## Crystals that contain boron: computed formation energies

The following formation energies of 9 crystals that contain boron were calculated with VASP 6.6.1 at the RPA@r2SCAN level. Structures used here come from an earlier relaxation with r2SCAN. The mean atomic mass is not a calculated result but follows from the formula.

\begin{tabular}{lrr}
\hline
crystal & formation energy (eV/atom) & mean atomic mass (u) \\
\hline
TaW2B6 (R-3m) & -0.2675 & 68 \\
Ta2WB6 (R-3m) & -0.4569 & 68 \\
TaNb3B4 (Pm-3m) & -0.6480 & 63 \\
InBAsP (R3m) & -0.0069 & 58 \\
GaB2SbP2 (P3m1) & -0.0598 & 46 \\
MoB2 (P6/mmm) & -0.2713 & 39 \\
B4As3P (Cm) & -0.2215 & 37 \\
GaB2P3 (P3m1) & -0.2775 & 31 \\
Al2BP3 (I-4m2) & -0.4852 & 26 \\
\hline
\end{tabular}

Sorting by formation energy does not bring the mean atomic masses into any clear order. The mean formation energy is −0.4575 eV/atom for the 3 crystals that contain tantalum and −0.2204 eV/atom for all others. Similar formation energies (−0.2675 eV/atom for TaW2B6, −0.2713 eV/atom for MoB2) come here with clearly different mean atomic masses, 68 u and 39 u.